Crystals with the zinc-blende structure: calculated lattice parameter a and band gap

The following table gives calculated values for the lattice parameter a and band gap of 14 crystals with the zinc-blende structure. The calculations were carried out in ABINIT 10.8.3 with LDA. The mean atomic mass given in the table is not a result of the calculations. It follows directly from the chemical formula.

```
crystal   a (Å)  mean atomic mass (u)  band gap (eV)
BN       3.5816                 12.41            4.5
SiC      4.3257                 20.05            1.3
BP       4.4872                 20.89            1.2
TaN      4.6734                 97.48            0.0
BAs      4.7320                 42.87            1.1
BeS      4.7959                 20.54            2.8
LiCl     5.3240                 21.20            5.9
GaP      5.3875                 50.35            1.4
AgS      5.5223                 69.97            0.0
AlAs     5.6245                 50.95            1.3
AgSe     5.7734                 93.42            0.0
BaO      5.8220                 76.66            2.2
AgBr     6.0288                 93.89            0.7
AgTe     6.1376                117.73            0.0
```

- There is a general tendency for the band gap to be smaller where the mean atomic mass is higher.
- Not every crystal fits this picture. For BaO the mean atomic mass is 76.66 u, which is higher than the 20.89 u of BP, but for BP the band gap is 1.2 eV, and that of BaO, 2.2 eV, is larger.
- For BP the mean atomic mass is 20.89 u and for LiCl it is 21.20 u, almost the same value. The band gap, on the other hand, is 1.2 eV for BP and 5.9 eV for LiCl.
- Of the crystals in the table, 4 contain silver. Their mean band gap is 0.2 eV, whereas the remaining crystals have a mean of 2.2 eV.